Crystals of space group Cm: calculated shear modulus, bulk modulus and volume per atom

I calculated the shear modulus, bulk modulus and volume per atom of 15 crystals of space group Cm with SevenNet-0, using SevenNet 0.13.0, and collect the results in the table below.

```
crystal,shear modulus (GPa),bulk modulus (GPa),volume per atom (Å³)
Zn2Al3InO8,62.6,168.12,10.83
Fe2CoNi,42.4,110.35,11.02
CrCo10W,58.8,171.97,11.17
Sc5InO9,55.7,132.38,11.68
Mg4CdO5,40.2,107.75,13.12
FeCoNi2Si8,18.2,144.25,13.14
YSc2InO6,30.4,127.58,13.48
HfIn2GeO7,37.4,111.28,14.52
Sc2TaNbAgAu,30.2,110.84,19.59
Al3InBP5,33.3,88.85,19.62
MgCd4Se2S3,24.6,64.34,21.53
Al5Ga3SbP7,31.1,76.31,21.72
AlGa2As3,28.8,61.12,23.70
Cd7HgS8,13.2,51.31,26.39
AlIn3Sb2P2,16.4,46.37,29.51
```

On the whole, the volume per atom falls as the bulk modulus rises: where the bulk modulus is higher, the volume per atom is mostly smaller. I find a departure from this tendency in FeCoNi2Si8 and Fe2CoNi. The bulk modulus is 144.25 GPa for FeCoNi2Si8 and 110.35 GPa for Fe2CoNi, so it is higher for FeCoNi2Si8, yet the volume per atom of FeCoNi2Si8, 13.14 Å³, is larger than the 11.02 Å³ of Fe2CoNi. Although the bulk modulus is almost equal for Fe2CoNi (110.35 GPa) and Sc2TaNbAgAu (110.84 GPa), the volume per atom is 11.02 Å³ for the former and 19.59 Å³ for the latter.